### Crystals of space group I-42m and their calculated volume per atom and band gap

The following table reports calculated values of the volume per atom and band gap for 8 crystals of space group I-42m, obtained at the PBEsol level in Quantum ESPRESSO.

| crystal | volume per atom (Å³) | band gap (eV) |
|---|---|---|
| Hg4Te3S | 32.22 | 0.0 |
| ZnCu2GeSe4 | 21.37 | 0.0 |
| Mo3P | 14.24 | 0.0 |
| In8As7P | 27.84 | 0.0 |
| BeCd3O4 | 13.11 | 0.3 |
| BaTiAl2O6 | 10.54 | 1.5 |
| BaZrAl2O6 | 10.64 | 3.0 |
| BaHfAl2O6 | 10.70 | 3.5 |

The volume per atom spans the range from 10.54 Å³ for BaTiAl2O6 to 32.22 Å³ for Hg4Te3S. The data suggest that the band gap is generally smaller in crystals whose volume per atom is larger. One departure from the trend concerns BaHfAl2O6 and BaTiAl2O6. Although the volume per atom of BaHfAl2O6 is larger, at 10.70 Å³ compared with 10.54 Å³, its band gap is larger, 3.5 eV against 1.5 eV. The comparison of BaTiAl2O6 and BaZrAl2O6 is instructive: their volumes per atom, 10.54 Å³ and 10.64 Å³, nearly coincide, yet their band gaps of 1.5 eV and 3.0 eV are clearly apart. Calculations of this kind do not show whether all of these crystals can be made, and some of them exist only on paper.